The data cover 11 crystals of space group P3m1 that contain selenium. For each one the table gives the band gap and density. We calculated them with r2SCAN, using VASP.

```
crystal      band gap (eV)  density (g/cm³)
AuSbSe2               0.00            6.686
MgCdSn8Se10           0.00            4.819
ZnHgTeSe              0.00            6.764
Hg6Te2Se3S            0.00            7.705
GaAgSe2               0.39            6.363
AgSbSe2               0.66            5.331
Cd3SnTeSe3            0.91            5.289
Cd4Se3S               1.12            5.320
BeCd3TeSe3            1.30            5.396
MgZn2Se3              2.11            4.550
MgZn3SeS3             2.41            3.889
```

The highest density belongs to Hg6Te2Se3S (7.705 g/cm³). The lowest density belongs to MgZn3SeS3 (3.889 g/cm³). In most cases, the band gap is smaller where the density is higher. This is a tendency, not a rule. The trend does not hold for BeCd3TeSe3 and MgCdSn8Se10. Density: 5.396 g/cm³ for BeCd3TeSe3, 4.819 g/cm³ for MgCdSn8Se10. Band gap: 1.30 eV for BeCd3TeSe3, 0.00 eV for MgCdSn8Se10. So BeCd3TeSe3 has the higher density, but its band gap is larger. Of the crystals listed, 3 contain magnesium. On average their density is 4.419 g/cm³. The other crystals average 6.107 g/cm³.